# A table of crystals that contain zirconium with their densities

Calculations with PBE in VASP supply the densities of 10 crystals that contain zirconium, and these values make up the table below. The column of mean atomic masses is derived from the formulas and not from the calculations.

```
crystal             density (g/cm³)  mean atomic mass (u)
KLaZr2O6 (Imm2)               5.336                    46
ZrPd2PtGe2 (P2/m)            10.623                   107
Ba3SrZr4O12 (Pm)              5.861                    53
ZrS2O6 (Pa-3)                 2.748                    28
Ba2Mg3ZrHfCo2 (Pm)            5.349                    82
Zr4ZnGeC2 (P-6m2)             6.458                    66
ZrHfTi6N8 (Amm2)              6.759                    42
ZrSiS4 (Cmmm)                 3.386                    41
Zr4PdPt3Si4 (Pm)              9.769                    97
Zr2HfC3 (I4/mmm)              8.523                    66
```

In most cases, the crystals whose density is higher are also those whose mean atomic mass is higher. One exception is ZrHfTi6N8. Its density of 6.759 g/cm³ exceeds the 5.349 g/cm³ of Ba2Mg3ZrHfCo2, while its mean atomic mass, at 42 u, is lower than that of Ba2Mg3ZrHfCo2, at 82 u. The atoms of Ba2Mg3ZrHfCo2 occupy 25.358 Å³ each, compared with 10.273 Å³ for those of ZrHfTi6N8. This difference in volume is what makes Ba2Mg3ZrHfCo2 less dense than ZrHfTi6N8, even though its atoms are heavier on average. The highest density in the table belongs to ZrPd2PtGe2 (10.623 g/cm³), the lowest to ZrS2O6 (2.748 g/cm³). It is known that PBE slightly overestimates volumes, which makes the calculated densities slightly too low. It should be borne in mind that calculations of this kind do not show whether all of these crystals can be made. Some of them exist only on paper.